**Films that contain iron and their calculated net spin moment per atom and work function**

Using the unnamed code with r2SCAN, we computed the net spin moment per atom and work function of 10 films that contain iron, and the table reports the results. The geometries were taken from a preceding relaxation with PBE.

\begin{tabular}{lrrrr}
\hline
crystal & crystal structure & film & net moment per atom (μB) & work function (eV) \\
\hline
MnFe2Co(010) & Imm2 & 4.0 Å & 2.9 & 4.704 \\
Fe4Co(110) & I4/m & 13.5 Å & 2.6 & 3.977 \\
MnFe2Co3(110) & – & 12 Å, Mn at the surface & 2.5 & 4.656 \\
Fe2Co3Ru(110) & – & 12 Å, Ru at the surface & 2.2 & 4.820 \\
GaFe3(111) & Cu3Au type & 8.4 Å & 1.9 & 4.706 \\
Fe3C(100) & – & 8 Å, Fe at the surface & 1.9 & 4.007 \\
FeNi(101) & P4/mmm & 16.5 Å & 1.8 & 4.909 \\
Fe7Co2C3(100) & – & 8 Å, Co at the surface & 1.7 & 4.102 \\
Ga2Fe3Co5(110) & – & 10 Å, Ga at the surface & 1.6 & 4.604 \\
FeHgPt2(110) & P4/mmm & 8.1 Å & 1.0 & 4.759 \\
\hline
\end{tabular}

The values of the work function span a range between Fe4Co(110), at 3.977 eV, and FeNi(101), at 4.909 eV. The data give no clear sign that the net spin moment per atom depends on the work function. MnFe2Co(010) and GaFe3(111) have nearly the same work function, 4.704 eV and 4.706 eV, but clearly different net spin moments per atom, 2.9 μB and 1.9 μB.